Calculated work function and density of states near the Fermi level across films that contain platinum

We computed work function and density of states near the Fermi level with r2SCAN+SOC in the unnamed plane-wave code for 10 films that contain platinum, and the table gives the results. The crystal structures had been relaxed beforehand, using PBE.

```
crystal	crystal structure	film	work function (eV)	DOS within 0.2 eV of the Fermi level (states/eV per atom)
PtRh(101)	P4/mmm	11.3 Å	5.40	1.7
Pt3Te4Se2(010)	Cm	6.0 Å	5.22	0.5
Ni2Pt2SiGe3(010)	–	11 Å, Si at the surface	4.95	0.4
TaPtWSi2Ge(100)	–	8 Å, Pt at the surface	4.83	0.6
NiPtGe2(010)	–	11 Å, Ge at the surface	4.79	0.4
NiPtSi2(010)	Pmc2_1	11.7 Å	4.74	0.5
Pt2SiGe(010)	Pmc2_1	18.3 Å	4.71	0.4
VNiPt(010)	Imm2	5.5 Å	4.53	1.6
PtBi2(10-10)	P31m	5.8 Å	4.20	0.6
LaInPt(10-10)	P-62m	13.4 Å	2.93	0.7
```

Looking at the work function, PtRh(101) sits at the top with 5.40 eV, while LaInPt(10-10) is at the bottom with 2.93 eV. The density of states near the Fermi level and the work function appear to vary independently across this table.